**Volume per atom and density of crystals that contain selenium**

Listed below are the volume per atom and density of 7 crystals that contain selenium, as calculated with PBE in VASP. Of the listed quantities, only the mean atomic mass is not a calculated result, since the formula fixes it.

```
crystal   structure  volume per atom (Å³)  density (g/cm³)  mean atomic mass (u)
Ca2Se        I4/mcm                 30.10             2.93                  53.0
MgCd3Se4       P3m1                 29.40             4.78                  84.7
As2Se        rutile                 24.95             5.08                  76.3
Zr2SeS2       P-3m1                 21.24             5.09                  65.1
Mo2Se2S      P6/mmm                 24.91             5.09                  76.4
MgCd3Se3     P4/mmm                 25.39             5.59                  85.5
MoSe3        P4/mmm                 21.10             6.55                  83.2
```

Across the table, a lower density is mostly found in crystals whose volume per atom is larger. For MgCd3Se3 and Zr2SeS2 the tendency is reversed: volume per atom 25.39 Å³ against 21.24 Å³, density 5.59 g/cm³ against 5.09 g/cm³, so MgCd3Se3 has the larger volume per atom but the higher density. Because density is mean atomic mass over volume per atom, MgCd3Se3 can be denser than Zr2SeS2 while having the larger volume per atom. Its atoms average 85.5 u, whereas those of Zr2SeS2 average 65.1 u. Of all entries, Ca2Se has the largest volume per atom (30.10 Å³) and MoSe3 the smallest (21.10 Å³). With volume per atom values of 21.24 Å³ and 21.10 Å³, Zr2SeS2 and MoSe3 are almost alike in this respect. Their density, however, differs clearly, at 5.09 g/cm³ and 6.55 g/cm³.